I calculated the volume per atom, density and formation energy of 10 crystals of space group P-42_1m with PBEsol, using Quantum ESPRESSO 7.5, and the table lists the results.

<table>
<tr><th>crystal</th><th>volume per atom (Å³)</th><th>density (g/cm³)</th><th>formation energy (eV/atom)</th></tr>
<tr><td>TiVO4</td><td>10.00</td><td>4.507</td><td>-2.7746</td></tr>
<tr><td>CrWO4</td><td>10.14</td><td>8.184</td><td>-2.0786</td></tr>
<tr><td>NbVO4</td><td>10.75</td><td>5.349</td><td>-2.5982</td></tr>
<tr><td>MgTa2O6</td><td>11.54</td><td>7.713</td><td>-2.9177</td></tr>
<tr><td>Ta2PdO6</td><td>11.90</td><td>8.750</td><td>-2.2085</td></tr>
<tr><td>HfNbO4</td><td>12.08</td><td>7.685</td><td>-3.0349</td></tr>
<tr><td>RuPbO4</td><td>12.34</td><td>8.348</td><td>-1.0079</td></tr>
<tr><td>ZrHfN</td><td>15.40</td><td>10.200</td><td>-1.3998</td></tr>
<tr><td>NaSn5</td><td>28.87</td><td>5.911</td><td>-0.1058</td></tr>
<tr><td>NaPb5</td><td>32.37</td><td>9.054</td><td>0.0427</td></tr>
</table>

On the whole, the volume per atom is larger where the formation energy is higher. Compare CrWO4 and HfNbO4. Although the formation energy of CrWO4 (-2.0786 eV/atom) is higher than that of HfNbO4 (-3.0349 eV/atom), the volume per atom of CrWO4 (10.14 Å³) is smaller than that of HfNbO4 (12.08 Å³). A mean volume per atom of 11.25 Å³ for the 7 crystals that contain oxygen stands against a mean of 25.55 Å³ for all others.